### Density and mean nearest-neighbour distance of crystals of space group P2/m

The density and mean nearest-neighbour distance in this table come from PBEsol calculations in VASP and cover 11 crystals of space group P2/m. The mean atomic mass column comes from the chemical formula alone.

```
crystal,mean atomic mass (u),density (g/cm³),mean nearest-neighbour distance (Å)
Li2ZrNiS4,36.5,3.7,2.37
Mg7ZnO8,22.7,4.0,2.10
GaCdSe2Br,84.0,5.3,2.60
Zr4CN3,52.4,7.2,2.29
TiRu2WO8,46.8,7.3,1.94
MnCoAs4,68.9,7.6,2.36
Nb7MoN8,53.6,8.5,2.16
InBi,161.9,9.2,3.08
Cu2AgRh,84.5,10.5,2.63
Cd2Au3Pd2Si3,111.3,10.8,2.56
CoNiPdPt,104.8,13.5,2.59
```

Mean nearest-neighbour distance ranges from 1.94 Å for TiRu2WO8 up to 3.08 Å for InBi. Sorting by mean nearest-neighbour distance puts the crystals roughly, but not exactly, in order of rising mean atomic mass. One case against the trend: for Li2ZrNiS4 the mean nearest-neighbour distance is 2.37 Å and the mean atomic mass is 36.5 u, for Nb7MoN8 the mean nearest-neighbour distance is 2.16 Å and the mean atomic mass is 53.6 u. The larger mean nearest-neighbour distance here comes with the lower mean atomic mass.